# Films with (010) faces: density of states near the Fermi level, maximum atomic spin moment and work function

The table lists the density of states near the Fermi level, maximum atomic spin moment and work function of 7 films with (010) faces, calculated with revPBE in SIESTA. Prior to these calculations, all structures were relaxed with PBE.

```
crystal,crystal structure,film,DOS within 0.2 eV of the Fermi level (states/eV per atom),max. spin moment of an atom (μB),work function (eV)
HfVO4(010),Cmmm,13.3 Å,0.4,1.136,5.0
Fe3Sb4P2(010),–,"10 Å, P at the surface",0.6,1.145,4.5
TiRuO4(010),Cmmm,13.3 Å,0.5,1.196,5.7
Fe3Sb4As2(010),–,"10 Å, As at the surface",0.7,2.105,4.6
FeSb2(010),–,"10 Å, Sb at the surface",0.8,2.213,4.5
Fe3Sn2Sb4(010),–,"10 Å, Sn at the surface",0.9,2.218,3.8
FeCo(010),Cmme,4.0 Å,0.9,2.831,4.5
```

FeCo(010) and HfVO4(010) mark the two ends of the maximum atomic spin moment range, at 2.831 μB and 1.136 μB respectively. Maximum atomic spin moment and density of states near the Fermi level are positively correlated in this set: crystals whose maximum atomic spin moment is larger mostly have a higher density of states near the Fermi level. TiRuO4(010) and Fe3Sb4P2(010) run counter to this tendency. With 1.196 μB, TiRuO4(010) has a larger maximum atomic spin moment than Fe3Sb4P2(010) with 1.145 μB, but a lower density of states near the Fermi level: 0.5 states/eV per atom compared with 0.6 states/eV per atom.